Calculated elastic constant C11, transverse speed of sound, elastic constant C13 and mean nearest-neighbour distance for crystals that contain aluminium

The following table gives elastic constant C11, transverse speed of sound, elastic constant C13 and mean nearest-neighbour distance for 16 crystals that contain aluminium, as calculated by LAMMPS at the EAM level.

| crystal | C11 (GPa) | transverse speed of sound (km/s) | C13 (GPa) | mean nearest-neighbour distance (Å) |
|---|---|---|---|---|
| AlCu3Pt (R3m) | 168.3 | 1.7 | 64.7 | 2.5981 |
| AlNiCu2 (P3m1) | 105.6 | 2.0 | 41.8 | 2.5462 |
| Zr2TiAl (P4/mmm) | 136.8 | 2.1 | 82.1 | 3.0438 |
| Al3CuAg (R3m) | 156.1 | 2.5 | 72.8 | 2.7563 |
| Al4NiPt (I422) | 61.0 | 1.1 | 44.2 | 2.6050 |
| Al5Co (P4/mmm) | 142.7 | 3.1 | 64.8 | 2.7456 |
| AlCu2Ag (R3m) | 166.6 | 2.1 | 85.5 | 2.6340 |
| TiAl5 (P-3m1) | 118.7 | 2.8 | 47.1 | 2.8565 |
| Al2Pb (CdI2 type) | 73.7 | 1.3 | 52.1 | 2.9192 |
| Al4Pt (I4/mmm) | 179.5 | 2.5 | 80.0 | 2.7912 |
| Al2Ni5Pt (R-3m) | 230.1 | 2.0 | 84.1 | 2.4930 |
| AlCoAg2 (R-3m) | 206.2 | 2.3 | 92.5 | 2.7216 |
| Ti2AlCu (P3m1) | 137.7 | 2.5 | 53.7 | 2.7582 |
| AlCoAg (P3m1) | 207.4 | 2.5 | 90.7 | 2.6828 |
| Al2Cu4Pt (R3m) | 147.4 | 1.9 | 63.7 | 2.6021 |
| Al2Cu2Ag (R3m) | 174.1 | 2.3 | 79.4 | 2.7218 |

Of all entries, Al2Ni5Pt has the highest elastic constant C11, at 230.1 GPa, and Al4NiPt the lowest, at 61.0 GPa. In most cases, the higher the elastic constant C13, the higher the elastic constant C11. The tendency does not hold for Zr2TiAl compared with AlCu3Pt. Although Zr2TiAl has the higher elastic constant C13 (82.1 GPa, against 64.7 GPa for AlCu3Pt), its elastic constant C11 of 136.8 GPa is lower than the 168.3 GPa of AlCu3Pt. Likewise, AlCu2Ag (elastic constant C13 85.5 GPa, elastic constant C11 166.6 GPa) and Al4Pt (elastic constant C13 80.0 GPa, elastic constant C11 179.5 GPa) do not follow the tendency: AlCu2Ag has the higher elastic constant C13, but its elastic constant C11 is lower. Mean elastic constant C11: 182.1 GPa for the 5 crystals that contain silver, 136.5 GPa for the rest.